We compute the minimum direct gap, lattice parameter a and maximum zone-centre phonon frequency without LO shift of 10 crystals of space group P-4m2 with PBE+D3(BJ), using the unnamed code, and collect the results in the table below.

```
crystal   minimum direct gap (eV)  a (Å)  max. phonon at Γ, no LO shift (cm⁻¹)
Bi2SI2O                      1.61   4.30                                 331.1
ZnHgI4                       1.55   4.25                                 195.3
Bi2SBr2O                     1.62   4.25                                 345.8
Bi2SCl2O                     1.61   4.21                                 359.1
CdCl2                        2.98   4.05                                 234.7
SiPbS4                       0.67   3.59                                 558.0
SiSnS4                       1.46   3.53                                 578.4
YGaN2                        1.76   3.47                                 599.0
TiSiS4                       1.18   3.43                                 609.0
SiGeS4                       1.73   3.42                                 615.2
```

- The lattice parameter a ranges from 3.42 Å for SiGeS4 to 4.30 Å for Bi2SI2O.
- The lattice parameter a and the maximum zone-centre phonon frequency without LO shift run in opposite directions: where the lattice parameter a is larger, the maximum zone-centre phonon frequency without LO shift is usually lower.
- One exception is Bi2SBr2O: its lattice parameter a is larger than that of CdCl2 (4.25 Å against 4.05 Å), yet its maximum zone-centre phonon frequency without LO shift is higher (345.8 cm⁻¹ against 234.7 cm⁻¹).
- The 4 crystals that contain silicon have a mean lattice parameter a of 3.49 Å, and the remaining ones a mean lattice parameter a of 4.09 Å.
- Along the series SiGeS4 3.42 Å, SiSnS4 3.53 Å, SiPbS4 3.59 Å, only one element changes, moving down a group, and the lattice parameter a rises at each step.